### Computed change in volume per atom and distance to the site's neighbours for a set of aluminium-doped crystals

The table below summarises the change in volume per atom and distance to the site's neighbours of 13 aluminium-doped crystals. All values were obtained from PBEsol calculations performed in the unnamed code.

| crystal | crystal structure | defect | change in volume (%) | mean distance to neighbours (Å) |
|---|---|---|---|---|
| Ag | fcc | Al-doped, cell of 27 atoms | -0.197 | 2.8435 |
| Pb2TeSe | C2/m | Al-doped, cell of 36 atoms | -1.422 | 2.8114 |
| V2GaC | P6_3/mmc | Al-doped, cell of 32 atoms | 0.115 | 2.7938 |
| SnPb4TeSe4 | Cm | Al-doped, cell of 30 atoms | -2.448 | 2.6731 |
| ZnSnSb2 | I-42d | Al-doped, cell of 40 atoms | -1.464 | 2.6729 |
| WSi2 | I4/mmm | Al-doped, cell of 27 atoms | 0.901 | 2.6464 |
| ThLaPt4Si4 | Cmmm | Al-doped, cell of 30 atoms | 0.481 | 2.5276 |
| ZnBe6Ni | R-3m | Al-doped, cell of 32 atoms | 3.149 | 2.5119 |
| Fe | bcc | Al-doped, cell of 32 atoms | 0.559 | 2.4621 |
| MgZnSe2 | Cm | Al-doped, +0.8% biaxial strain in the (10-10) plane, cell of 32 atoms | 0.819 | 2.4619 |
| PbO2 | Pnma | Al-doped, cell of 24 atoms | -2.394 | 2.1014 |
| CdSbO3 | R3 | Al-doped, cell of 40 atoms | -2.841 | 2.0183 |
| SrSnO3 | Pnma | Al-doped, cell of 40 atoms | -1.993 | 1.9511 |

No clear relationship between the distance to the site's neighbours and the change in volume per atom emerges from this table.